# Calculated mean nearest-neighbour distance and formation energy of crystals that contain zirconium

Here we collect the mean nearest-neighbour distance and formation energy of 11 crystals that contain zirconium. The values come from calculations with PET-OMAD-S, run in UPET. Unlike the other columns, the mean atomic mass is not computed. It is fixed by the formula.

```
crystal        structure  mean atomic mass (u)  mean nearest-neighbour distance (Å)  formation energy (eV/atom)
ZrHf3Pb8              Cm                 190.4                                 3.08                        0.04
BaZrSe3             Pnma                  93.1                                 2.76                       −1.67
ZrTaSi2             Pmmn                  82.1                                 2.62                       −0.48
ZrS               P4/nmm                  61.6                                 2.59                       −1.63
ZrTi2TaSi4Ge4       C222                  64.2                                 2.59                       −0.55
Zr2CS           P6_3/mmc                  56.6                                 2.39                       −1.50
ZrTaSiC              R3m                  78.1                                 2.33                       −0.67
ZrHf3N4             C2/c                  85.3                                 2.24                       −1.95
Zr3Ti3C2N4          Pmm2                  41.4                                 2.17                       −1.61
Zr2NbB6             R-3m                  37.8                                 2.03                       −1.00
ZrSi2N4           P2_1/m                  29.1                                 1.78                       −1.24
```

In this table, the mean nearest-neighbour distance of ZrHf3Pb8 is the largest, at 3.08 Å. That of ZrSi2N4 is the smallest, at 1.78 Å. The mean atomic mass tends to follow the mean nearest-neighbour distance. When the mean nearest-neighbour distance is larger, the mean atomic mass is mostly higher. ZrS and ZrHf3N4 break the pattern. The mean nearest-neighbour distance is 2.59 Å for ZrS and 2.24 Å for ZrHf3N4. The mean atomic mass is 61.6 u for ZrS and 85.3 u for ZrHf3N4, so that of ZrS is lower.